For this report, 10 point defects in crystals that contain tin were studied. Their distance to the site's neighbours and change in volume per atom, as calculated with HSEsol in the unnamed plane-wave code, are shown in the table.

| crystal | crystal structure | defect | mean distance to neighbours (Å) | change in volume (%) |
|---|---|---|---|---|
| In3Au4Sn3 | P3m1 | Ag-doped, cell of 30 atoms | 2.8308 | 0.14 |
| Sn | diamond | 12.5% Fe | 2.6526 | −4.76 |
| ZnSnF6 | R-3 | Ga-doped, cell of 32 atoms | 1.8875 | −3.65 |
| CoSn2 | I4/mcm | Ni-doped, cell of 24 atoms | 2.6924 | 0.51 |
| Ag2HgSnTe2Se2 | Fmm2 | Bi-doped, cell of 32 atoms | 2.9019 | 1.51 |
| Ti5Sn3 | P6_3/mcm | Ge-doped, cell of 32 atoms | 2.7934 | −1.17 |
| Ga4SnSb2Te | I-42m | Se-doped, cell of 32 atoms | 2.5901 | −1.27 |
| AuSn | NiAs type | 6.25% Si | 2.6460 | −1.42 |
| SnS2 | Fd-3m | Re-doped, cell of 24 atoms | 2.4092 | −1.07 |
| Cu2AuPd6Sn3 | Pmmm | 25% Ga | 2.7977 | 1.35 |

The largest distance to the site's neighbours is found for Bi-doped Ag2HgSnTe2Se2 and the smallest for Ga-doped ZnSnF6, with values of 2.9019 Å and 1.8875 Å. On the whole, the change in volume per atom tends to be larger where the distance to the site's neighbours is larger. Sn with 12.5% Fe and Re-doped SnS2 go against this tendency. Sn with 12.5% Fe has the larger distance to the site's neighbours of the two (2.6526 Å against 2.4092 Å), but its change in volume per atom (−4.76 %) is smaller than that of Re-doped SnS2 (−1.07 %).